Here you find 14 crystals of three elements. For each of them, the elastic constant C33, mean nearest-neighbour distance and Debye temperature were calculated with PET-OMat-S in UPET, and the table shows the results.

| crystal | structure | C33 (GPa) | mean nearest-neighbour distance (Å) | elastic Debye temperature (K) |
|---|---|---|---|---|
| WMoC | I4_1md | 376.4 | 2.064 | 499.3 |
| Fe6CoNi | P4/mmm | 215.4 | 2.461 | 451.4 |
| TiTaRe2 | P4mm | 336.8 | 2.728 | 343.5 |
| LiYS2 | R-3m | 71.5 | 2.732 | 350.9 |
| Gd2AgGe2 | P4/mbm | 129.5 | 2.779 | 249.7 |
| Li4BrCl3 | R-3m | 60.7 | 2.608 | 347.2 |
| AlSb2P3 | P-3m1 | 125.6 | 2.694 | 357.0 |
| PtRhPb4 | I422 | 110.1 | 2.978 | 138.3 |
| NiRuSi4 | P4/mmm | 207.1 | 2.383 | 405.6 |
| CoNi2Pd | P4/mmm | 253.9 | 2.494 | 423.6 |
| CoNiPt2 | R-3m | 351.0 | 2.639 | 341.9 |
| YNbC2 | R-3m | 356.0 | 2.325 | 644.2 |
| AlNi6Pt | P4/mmm | 259.1 | 2.520 | 418.9 |
| HgCdTe2 | R3m | 58.4 | 2.876 | 145.2 |

With 376.4 GPa, the elastic constant C33 of WMoC is the highest in this table. The elastic constant C33 of HgCdTe2, 58.4 GPa, is the lowest. The elastic constant C33 and the mean nearest-neighbour distance tend to move in opposite directions in this table, although not every pair of crystals follows the pattern. Not every pair fits. Take CoNiPt2 (elastic constant C33 351.0 GPa, mean nearest-neighbour distance 2.639 Å) and NiRuSi4 (elastic constant C33 207.1 GPa, mean nearest-neighbour distance 2.383 Å): CoNiPt2 has the higher elastic constant C33, yet its mean nearest-neighbour distance is larger. Comparing Gd2AgGe2 with Li4BrCl3 gives another case of this kind. Of the two, Gd2AgGe2 has the higher elastic constant C33 (129.5 GPa, compared with 60.7 GPa), yet its mean nearest-neighbour distance (2.779 Å) is larger than that of Li4BrCl3 (2.608 Å).